The following table collects the calculated work function and net spin moment per atom of 7 films with (110) faces. The calculations were carried out in SIESTA 5.4.2 at the BLYP level. Structural relaxation preceded the calculations and was carried out with PBEsol.

```
crystal         crystal structure    film  work function (eV)  net moment per atom (μB)
TiFeSb(110)          half-Heusler   6.2 Å               3.475                       0.3
TiMnRhGe(110)               F-43m  12.6 Å               3.760                       0.2
FeCo2NiB2(110)               Fmm2   7.2 Å               4.133                       0.8
Fe3Si(110)                  Fm-3m   5.9 Å               4.194                       1.5
Fe2CoNi(110)               P4/mmm   8.1 Å               4.200                       2.0
MnCoNiPd(110)                Pmm2   4.2 Å               4.245                       1.6
FeNi2Pt(110)                 Imma   6.3 Å               4.720                       1.2
```

The work function and the net spin moment per atom tend to rise together across the table. The tendency does not hold for FeNi2Pt(110) and Fe2CoNi(110). With a work function of 4.720 eV, FeNi2Pt(110) exceeds Fe2CoNi(110) (4.200 eV), but the net spin moment per atom of FeNi2Pt(110), 1.2 μB, is smaller than that of Fe2CoNi(110), 2.0 μB.